Crystals of three elements and their elastic constant C11 and maximum zone-centre phonon frequency without LO shift

The elastic constant C11 and maximum zone-centre phonon frequency without LO shift in this table came from PBEsol calculations run in the unnamed code, one for each of the 10 crystals of three elements.

\begin{tabular}{lrrr}
\hline
crystal & structure & C11 (GPa) & max. phonon at Γ, no LO shift (cm⁻¹) \\
\hline
WMo3N4 & P-3m1 & 659 & 610 \\
VWN2 & P-3m1 & 631 & 637 \\
Ti4C3N & Pm-3m & 583 & 606 \\
TaNbN & P4/nmm & 460 & 588 \\
NbAl5Ir2 & I4/mmm & 306 & 381 \\
AlGaNi2 & Heusler & 207 & 311 \\
Zr3AlIn2 & P4/mmm & 172 & 300 \\
Pt2Bi3Sb & R-3 & 143 & 157 \\
La6InAg & P-6m2 & 65 & 135 \\
SrIn2Ag & P4/mmm & 58 & 136 \\
\hline
\end{tabular}

The highest elastic constant C11 in the table belonged to WMo3N4 (659 GPa), and the lowest elastic constant C11 belonged to SrIn2Ag (58 GPa). As a tendency rather than a strict rule, the crystals with the higher elastic constants C11 also had the higher maximum zone-centre phonon frequencies without LO shift. WMo3N4 and VWN2 were among the cases that broke the trend. With 659 GPa, WMo3N4 had an elastic constant C11 that was higher than the 631 GPa of VWN2, and still its maximum zone-centre phonon frequency without LO shift of 610 cm⁻¹ was lower than the 637 cm⁻¹ of VWN2.